Using UPET 0.3.1 with PET-OMat-S, the elastic constant C11, Young's modulus and Poisson's ratio were calculated for 17 crystals of space group P4/mmm that contain palladium. The table below shows what came out.

| crystal | C11 (GPa) | Young's modulus (GPa) | Poisson's ratio |
|---|---|---|---|
| Cr2CoPd | 389.7 | 278.6 | 0.2495 |
| Co2NiPd | 324.4 | 213.3 | 0.2943 |
| Ni3Pd | 303.2 | 202.1 | 0.3241 |
| PdRuSi2 | 295.0 | 109.9 | 0.4014 |
| FeNi6Pd | 254.4 | 224.4 | 0.2997 |
| Fe5Co3Pd2 | 233.8 | 185.7 | 0.3158 |
| Fe2Pd5Pt | 209.1 | 178.4 | 0.3066 |
| CoPdSi2 | 206.0 | 68.3 | 0.4313 |
| HfZnPd6 | 203.0 | 145.9 | 0.3438 |
| Ba2Ca2HgPd3O8 | 201.6 | 75.7 | 0.3522 |
| MnFeNi5Pd | 201.4 | 209.9 | 0.2396 |
| Mn2PdIr | 181.0 | 161.7 | 0.3046 |
| AuPd2Sn | 162.5 | 82.3 | 0.3978 |
| MnFePd2 | 156.1 | 127.0 | 0.3309 |
| LaPd2As2 | 150.5 | 71.9 | 0.3684 |
| In4NiPd | 107.8 | 70.4 | 0.3396 |
| BaPd2Sb2 | 107.4 | 65.1 | 0.3073 |

The crystal with the highest elastic constant C11 is Cr2CoPd (389.7 GPa), and the one with the lowest elastic constant C11 is BaPd2Sb2 (107.4 GPa). As a rule, crystals with a higher elastic constant C11 also have a higher Young's modulus, though the rule does not hold in every case. We can see an exception when we compare PdRuSi2 with MnFeNi5Pd. PdRuSi2 has the higher elastic constant C11 (295.0 GPa against 201.4 GPa), and yet its Young's modulus of 109.9 GPa is lower than the 209.9 GPa of MnFeNi5Pd. Likewise, CoPdSi2 and MnFePd2 do not fit the tendency. The elastic constant C11 of CoPdSi2 (206.0 GPa) is higher than that of MnFePd2 (156.1 GPa), while the Young's modulus of CoPdSi2 (68.3 GPa) is lower than the Young's modulus of MnFePd2 (127.0 GPa). The 4 crystals that contain cobalt have a mean elastic constant C11 of 288.5 GPa, while the rest have a mean of 194.8 GPa.